Films with (110) faces: electron affinity, band gap and ionisation energy

Each row is one of 16 films with (110) faces. The columns give the electron affinity, band gap and ionisation energy. These are calculated values (LAK, VASP 6.6.1). The structures used here come from an earlier relaxation with PBE, which is another method.

```
crystal       crystal structure             film  electron affinity (eV)  band gap (eV)  ionisation energy (eV)
NaLaO2(110)            I4_1/amd           10.2 Å                    1.50            2.2                    3.75
MgHfN2(110)               I-42d            8.6 Å                    2.74            1.4                    4.16
SiGe(110)           zinc blende  9.9 Å, H-capped                    3.08            1.7                    4.77
MgO(110)              rock salt            9.0 Å                    2.51            2.5                    4.97
Ge5Sn(110)                 C2/m  7.9 Å, H-capped                    3.22            1.8                    5.03
CdTe(110)           zinc blende           11.7 Å                    3.81            1.7                    5.51
HgSe(110)           zinc blende           20.0 Å                    5.31            0.2                    5.54
InP(110)            zinc blende           10.5 Å                    3.92            1.7                    5.59
AlAs(110)           zinc blende           16.2 Å                    4.06            1.6                    5.68
GaP(110)            zinc blende            9.7 Å                    4.13            1.6                    5.75
GaN(110)            zinc blende            9.7 Å                    4.08            1.9                    6.03
InAgSe2(110)              I-42d            4.4 Å                    3.89            2.2                    6.13
GeSe2(110)                I-42d           15.0 Å                    4.59            1.9                    6.45
NbNO(110)                I4_1md            9.7 Å                    4.48            2.1                    6.56
TaAlO4(110)                C2/m            7.2 Å                    3.00            4.6                    7.58
GdVO4(110)             I4_1/amd           10.3 Å                    4.70            3.1                    7.79
```

The electron affinity spans from 1.50 eV for NaLaO2(110) to 5.31 eV for HgSe(110). Compare the electron affinity and ionisation energy columns. Mostly, where the electron affinity is larger, the ionisation energy is higher too. Not all crystals follow it. HgSe(110) has a larger electron affinity than TaAlO4(110), 5.31 eV versus 3.00 eV. Its ionisation energy, however, is lower: 5.54 eV versus 7.58 eV. Take the 3 crystals that contain selenium. On average, their electron affinity is 4.60 eV. The other crystals average 3.48 eV.